## Crystals of two elements: minimum direct gap, formation energy and volume per atom

For 9 crystals of two elements, the minimum direct gap, formation energy and volume per atom listed here come from calculations with PW91, carried out in GPAW 26.7.0. The mean atomic mass listed in the table is not a result of the calculations. It follows directly from the chemical formula.

```
crystal    structure  minimum direct gap (eV)  mean atomic mass (u)  formation energy (eV/atom)  volume per atom (Å³)
MgO        rock salt                      4.6                  20.2                     −2.7607                   9.6
GeO2          rutile                      1.1                  34.9                     −1.6320                   9.7
GeO2        I4_1/amd                      2.5                  34.9                     −1.5761                  10.9
BAs         wurtzite                      2.1                  42.9                     −0.0144                  13.9
La2O3          P-3m1                      4.0                  65.2                     −3.4456                  16.6
GaP      zinc blende                      1.4                  50.3                     −0.4216                  21.2
PbS        rock salt                      0.4                 119.6                     −0.5664                  26.9
PbSe       rock salt                      0.4                 143.1                     −0.5739                  29.8
BaTe       rock salt                      2.0                 132.5                     −1.8220                  44.0
```

In most cases, the crystals with the higher mean atomic mass are also the ones with the larger volume per atom. Not every crystal follows suit. Although La2O3 exceeds GaP in mean atomic mass, with 65.2 u against 50.3 u, its volume per atom of 16.6 Å³ is smaller than that of GaP, which is 21.2 Å³. Among the 4 entries that contain oxygen, the mean volume per atom is 11.7 Å³, while for the others it is 27.2 Å³. MgO has the smallest volume per atom in the table (9.6 Å³), and BaTe the largest (44.0 Å³).